Please find below the elastic constant C44 and volume per atom of 10 crystals of space group Pm-3, which I calculated with PET-OMAD-S in UPET.

| crystal | C44 (GPa) | volume per atom (Å³) |
|---|---|---|
| InMo6As | 96.43 | 15.464 |
| TaW7 | 94.50 | 16.184 |
| V6SiAs | 89.31 | 12.648 |
| Mo6SnPb | 83.45 | 16.504 |
| PtRhMo6 | 66.59 | 15.075 |
| Ta6AlPt | 65.54 | 16.918 |
| Ta6GaPt | 62.49 | 16.840 |
| Nb6AlAs | 55.68 | 16.783 |
| Nb6AlPt | 48.44 | 16.937 |
| Nb6SnPb | 34.48 | 18.445 |

There is a general tendency for the volume per atom to be smaller where the elastic constant C44 is higher. For InMo6As and V6SiAs the tendency is reversed. The elastic constant C44 is 96.43 GPa for InMo6As and 89.31 GPa for V6SiAs, while the volume per atom is 15.464 Å³ and 12.648 Å³, so that the volume per atom of InMo6As is larger despite its higher elastic constant C44. The 3 crystals that contain arsenic have a mean volume per atom of 14.965 Å³, the others one of 16.700 Å³. In the table, Nb6SnPb has the largest volume per atom and V6SiAs the smallest volume per atom, with values of 18.445 Å³ and 12.648 Å³ respectively.